Computed maximum zone-centre phonon frequency without LO shift, transverse speed of sound and volume per atom across crystals that contain selenium

The table below lists maximum zone-centre phonon frequency without LO shift, transverse speed of sound and volume per atom for 11 crystals that contain selenium. All values were calculated with r2SCAN in VASP 6.6.1.

<table>
<tr><th>crystal</th><th>max. phonon at Γ, no LO shift (cm⁻¹)</th><th>transverse speed of sound (km/s)</th><th>volume per atom (Å³)</th></tr>
<tr><td>Hg4Te3Se (P-4m2)</td><td>146.7</td><td>1.30</td><td>34.063</td></tr>
<tr><td>Hg2TeSe (R3m)</td><td>158.3</td><td>1.31</td><td>32.612</td></tr>
<tr><td>AlHgSbSe (R3m)</td><td>351.7</td><td>1.97</td><td>29.439</td></tr>
<tr><td>HgCdSe2 (P-4m2)</td><td>177.7</td><td>1.46</td><td>29.292</td></tr>
<tr><td>CdSe (wurtzite)</td><td>184.9</td><td>1.64</td><td>28.932</td></tr>
<tr><td>CdSe (zinc blende)</td><td>163.1</td><td>1.66</td><td>28.914</td></tr>
<tr><td>Cd3Se2S (I-4m2)</td><td>258.3</td><td>1.73</td><td>27.714</td></tr>
<tr><td>Pb3SeS2 (P-3m1)</td><td>231.4</td><td>2.04</td><td>27.571</td></tr>
<tr><td>MgHg3Se2S2 (R3m)</td><td>297.1</td><td>1.52</td><td>26.970</td></tr>
<tr><td>CdCuAgSiSe4 (I-4)</td><td>401.3</td><td>1.91</td><td>23.968</td></tr>
<tr><td>NbSe (NiAs type)</td><td>233.6</td><td>3.20</td><td>17.810</td></tr>
</table>

In this set, the transverse speed of sound spans 1.30 km/s (Hg4Te3Se) to 3.20 km/s (NbSe). As a general tendency, the volume per atom is smaller in crystals whose transverse speed of sound is higher. For AlHgSbSe and MgHg3Se2S2 the pattern is reversed: AlHgSbSe leads in transverse speed of sound (1.97 km/s against 1.52 km/s), yet its volume per atom is larger (29.439 Å³ against 26.970 Å³). On average, the transverse speed of sound is 1.51 km/s for the 5 crystals that contain mercury and 2.03 km/s for the others.